Computed formation energy and mean nearest-neighbour distance of crystals of space group Pm that contain tin

Here are 17 crystals of space group Pm that contain tin with their formation energy and mean nearest-neighbour distance, calculated with PBEsol using the unnamed plane-wave code.

\begin{tabular}{lrr}
\hline
crystal & formation energy (eV/atom) & mean nearest-neighbour distance (Å) \\
\hline
Ge5SnTe6 & -0.1199 & 2.8386 \\
CuAg3Pd2Sn2 & -0.2034 & 2.7648 \\
Ni2CuAg3Sn2 & 0.0003 & 2.6706 \\
Ge5SnSe6 & -0.2711 & 2.6658 \\
Ni3Ag3Sn2 & -0.0058 & 2.5878 \\
CoNiCuAgSn4 & -0.1043 & 2.5660 \\
Ge5SnS6 & -0.3086 & 2.5494 \\
Si3Ge3Sn2 & 0.1069 & 2.4490 \\
V3Mn3Sn2 & -0.0581 & 2.4182 \\
Nb3Co3Si2GeSn & -0.3409 & 2.3716 \\
Co3Mo3Si2Sn2 & -0.1233 & 2.3589 \\
Co3Mo3Si2GeSn & -0.1509 & 2.3342 \\
V3Co3Si2GeSn & -0.3182 & 2.3259 \\
Zn3CdSn2O8 & -1.4750 & 1.9922 \\
SiSn5N8 & 0.0504 & 1.9492 \\
Ge2SnN4 & 0.0408 & 1.8674 \\
SiGe4SnN8 & -0.2045 & 1.8240 \\
\hline
\end{tabular}

As far as this table goes, knowing the formation energy tells you little about the mean nearest-neighbour distance. Each step down the group in Ge5SnS6 2.5494 Å, Ge5SnSe6 2.6658 Å, Ge5SnTe6 2.8386 Å gives a higher value of the mean nearest-neighbour distance. Of all the crystals here, Ge5SnTe6 has the largest mean nearest-neighbour distance (2.8386 Å) and SiGe4SnN8 the smallest (1.8240 Å).